For 7 crystals of three elements, the density and volume per atom below were calculated with r2SCAN+rVV10 using VASP.

```
crystal,structure,density (g/cm³),volume per atom (Å³)
V2FeW,Heusler,10.9,12.96
PtGeO2,P4mm,9.0,13.81
HfTeS,P3m1,7.1,26.51
GaInTe2,R3m,5.5,33.14
NaBiS2,R-3m,5.3,23.41
NaNbO3,R3m,4.4,12.34
CaClF,P4/nmm,3.1,16.85
```

Of these crystals, GaInTe2 has the largest volume per atom, at 33.14 Å³, and NaNbO3 the smallest volume per atom, at 12.34 Å³. The density and the volume per atom show no clear relation in this table. The density of a crystal is its mean atomic mass over its volume per atom. For mass in u and volume in Å³, the factor 1.6605 converts the ratio to g/cm³.